For 13 crystals that contain oxygen, the band gap and volume per atom were calculated with PBE in VASP 6.6.1 and collected in the table below.

```json
[
  {"crystal": "FeNiO2", "structure": "C2/m", "band gap (eV)": 0.00, "volume per atom (Å³)": 9.570},
  {"crystal": "NbV2RuO8", "structure": "C2/m", "band gap (eV)": 0.00, "volume per atom (Å³)": 10.618},
  {"crystal": "Na2NiO6", "structure": "R-3", "band gap (eV)": 0.00, "volume per atom (Å³)": 11.006},
  {"crystal": "TaRu3O8", "structure": "Cmmm", "band gap (eV)": 0.00, "volume per atom (Å³)": 11.048},
  {"crystal": "ZrHfNb2O8", "structure": "P-4m2", "band gap (eV)": 0.00, "volume per atom (Å³)": 11.060},
  {"crystal": "ScTaO4", "structure": "P2_1", "band gap (eV)": 3.17, "volume per atom (Å³)": 11.172},
  {"crystal": "ZrHf3O8", "structure": "P-1", "band gap (eV)": 4.42, "volume per atom (Å³)": 11.305},
  {"crystal": "Ca2VSbO6", "structure": "I4/m", "band gap (eV)": 0.00, "volume per atom (Å³)": 12.076},
  {"crystal": "CuSnO2", "structure": "Pm", "band gap (eV)": 0.00, "volume per atom (Å³)": 13.677},
  {"crystal": "La3YO6", "structure": "Pm", "band gap (eV)": 3.83, "volume per atom (Å³)": 15.935},
  {"crystal": "Sr2LaNbO6", "structure": "P4/mmm", "band gap (eV)": 0.00, "volume per atom (Å³)": 16.411},
  {"crystal": "SrCoSO", "structure": "Cmcm", "band gap (eV)": 0.00, "volume per atom (Å³)": 17.304},
  {"crystal": "BaPtO2", "structure": "R-3m", "band gap (eV)": 0.00, "volume per atom (Å³)": 24.110}
]
```

The volume per atom ranged from 9.570 Å³ for FeNiO2 to 24.110 Å³ for BaPtO2. The table showed no evident trend linking the band gap to the volume per atom.

Some of the crystals listed here exist only on paper. The calculations did not establish whether each of them can be made.